r2SCAN+SOC calculations in the unnamed plane-wave code gave the distance to the site's neighbours and density of states near the Fermi level listed here for 11 point defects in crystals that contain scandium.

\begin{tabular}{lrrrr}
\hline
crystal & crystal structure & defect & mean distance to neighbours (Å) & DOS within 0.4 eV of the Fermi level (states/eV per atom) \\
\hline
Sc3InN & Pm-3m & O-doped, cell of 40 atoms & 2.25 & 0.5 \\
Sc2C & CdI2 type & Na-doped, cell of 27 atoms & 2.57 & 0.7 \\
Sc7P3 & P6\_3mc & W-doped, cell of 40 atoms & 2.62 & 0.8 \\
Sc2AlSi2 & P4/mbm & Ge-doped, cell of 30 atoms & 2.66 & 0.4 \\
ScS & rock salt & Te-doped, cell of 32 atoms & 2.82 & 0.5 \\
Sc5Ge3 & P6\_3/mcm & Hf-doped, cell of 32 atoms & 2.87 & 0.6 \\
ScInPdPt & F-43m & Tl-doped, cell of 32 atoms & 2.88 & 0.5 \\
ThSc3As4 & Pm-3m & 6.25\% Sn & 2.93 & 0.3 \\
ScAl2 & cubic Laves & Zr-doped, cell of 24 atoms & 3.15 & 0.5 \\
Sc & fcc & Hf-doped, cell of 27 atoms & 3.22 & 1.7 \\
Sc9ZrIn2 & P4/mmm & Y-doped, cell of 24 atoms & 3.26 & 1.3 \\
\hline
\end{tabular}

In this table, distance to the site's neighbours and density of states near the Fermi level show no clear relation. The largest distance to the site's neighbours belongs to Y-doped Sc9ZrIn2 (3.26 Å), the smallest to O-doped Sc3InN (2.25 Å).